### Overview of formation energy and density of states near the Fermi level in crystals that contain niobium

The values of formation energy and density of states near the Fermi level shown here for 6 crystals that contain niobium come from PBE calculations carried out in ABINIT. No calculation is needed for the mean atomic mass, which is fixed by the chemical formula.

| crystal | structure | mean atomic mass (u) | formation energy (eV/atom) | DOS within 0.2 eV of the Fermi level (states/eV per atom) |
|---|---|---|---|---|
| NbW | CsCl type | 138.4 | -0.040 | 0.627 |
| NbP | WC type | 61.9 | -1.030 | 0.265 |
| Nb2Mo4N3 | C2/m | 68.0 | -0.518 | 0.628 |
| TiTaNb2N4 | R3m | 58.8 | -1.159 | 0.453 |
| Nb2AsC | P6_3/mmc | 68.2 | -0.704 | 0.372 |
| NbN | zinc blende | 53.5 | -0.741 | 0.695 |

NbW has the highest formation energy in the table, at -0.040 eV/atom, while TiTaNb2N4 has the lowest formation energy, at -1.159 eV/atom. Broadly speaking, crystals whose mean atomic mass is higher mostly have a higher formation energy too. This does not hold for NbP and NbN. The mean atomic mass of NbP is higher (61.9 u against 53.5 u), but its formation energy of -1.030 eV/atom is lower than the -0.741 eV/atom of NbN.